# Calculated maximum shift of a host atom and gap between filled and empty levels of sulfur vacancies

This table summarizes calculated values of maximum shift of a host atom and gap between filled and empty levels for 15 sulfur vacancies. Each value comes from r2SCAN, as implemented in VASP 6.6.1.

| crystal | crystal structure | defect | max. shift of a host atom (Å) | gap between filled and empty levels (eV) |
|---|---|---|---|---|
| SrS2 | I4/mcm | S vacancy, cell of 23 atoms | 0.319 | 1.90 |
| Mg2SeS | R3m | S vacancy (site 2 of 2), cell of 31 atoms | 0.263 | 1.80 |
| PdPt3S4 | Fmmm | S vacancy, cell of 23 atoms | 0.143 | 0.42 |
| TiSn3S8 | R-3m | S vacancy (next to 3 Sn), cell of 23 atoms | 0.503 | 0.41 |
| Cd2SeS | R3m | S vacancy (site 1 of 2), cell of 31 atoms | 0.732 | 1.40 |
| SnSeS | Imma | S vacancy, cell of 23 atoms | 0.439 | 0.25 |
| Hg2TeS | P6_3mc | S vacancy, cell of 31 atoms | 2.071 | 0.00 |
| ZrSn2S6 | – | S vacancy (next to 2 Sn and 1 Zr), sheet, cell of 26 atoms | 0.517 | 0.85 |
| Cd6SeS5 | Cm | S vacancy (site 4 of 5), cell of 23 atoms | 0.902 | 1.74 |
| Hg2SeS | P-4m2 | S vacancy, cell of 31 atoms | 0.820 | 0.59 |
| MgPb2Se2S | P-3m1 | S vacancy, cell of 23 atoms | 0.080 | 0.85 |
| SnPb3S4 | P4/mmm | S vacancy (next to 5 Pb and 1 Sn), cell of 31 atoms | 0.371 | 0.00 |
| V2SiS2N2 | P-6m2 | S vacancy, cell of 27 atoms | 0.376 | 0.00 |
| SrBiS2F | – | S vacancy (5-fold site), sheet, cell of 19 atoms | 0.854 | 0.00 |
| Zn2CdS3 | P3m1 | S vacancy (next to 3 Cd and 1 Zn), cell of 23 atoms | 0.490 | 1.96 |

Of all entries, the S vacancy in Hg2TeS shows the largest maximum shift of a host atom and the S vacancy in MgPb2Se2S the smallest. Knowing the maximum shift of a host atom of a crystal in this set says little about its gap between filled and empty levels.